The table lists the change in volume per atom and density of states near the Fermi level of 9 hafnium-doped crystals. All values were calculated with HSE06 in the unnamed plane-wave code.

```
crystal  crystal structure                      defect  change in volume (%)  DOS within 0.4 eV of the Fermi level (states/eV per atom)
Ti3Pd5              P4/mmm  Hf-doped, cell of 32 atoms                  1.10                                                        0.5
V5Mo                 P-3m1  Hf-doped, cell of 36 atoms                  2.22                                                        0.9
YZrN2                 R-3m  Hf-doped, cell of 28 atoms                 −0.19                                                        0.2
Ta2Si               I4/mcm  Hf-doped, cell of 24 atoms                  0.85                                                        0.4
Ti2Pd               I4/mmm  Hf-doped, cell of 27 atoms                  1.36                                                        0.5
Ca3InO               Pm-3m  Hf-doped, cell of 35 atoms                 −0.90                                                        0.4
Nb2GaC            P6_3/mmc  Hf-doped, cell of 32 atoms                  0.67                                                        0.3
Ti3In             P6_3/mmc  Hf-doped, cell of 24 atoms                  1.35                                                        0.7
Au                     fcc  Hf-doped, cell of 27 atoms                  0.69                                                        0.3
```

- Of all entries, Hf-doped V5Mo has the largest change in volume per atom: 2.22 %. At the other end is Hf-doped Ca3InO, with −0.90 %.
- The density of states near the Fermi level and the change in volume per atom tend to rise together. A higher density of states near the Fermi level usually comes with a larger change in volume per atom.
- Compare Hf-doped Ca3InO and Hf-doped Nb2GaC. The density of states near the Fermi level of Hf-doped Ca3InO is higher: 0.4 states/eV per atom against 0.3 states/eV per atom. But its change in volume per atom is smaller: −0.90 % against 0.67 %.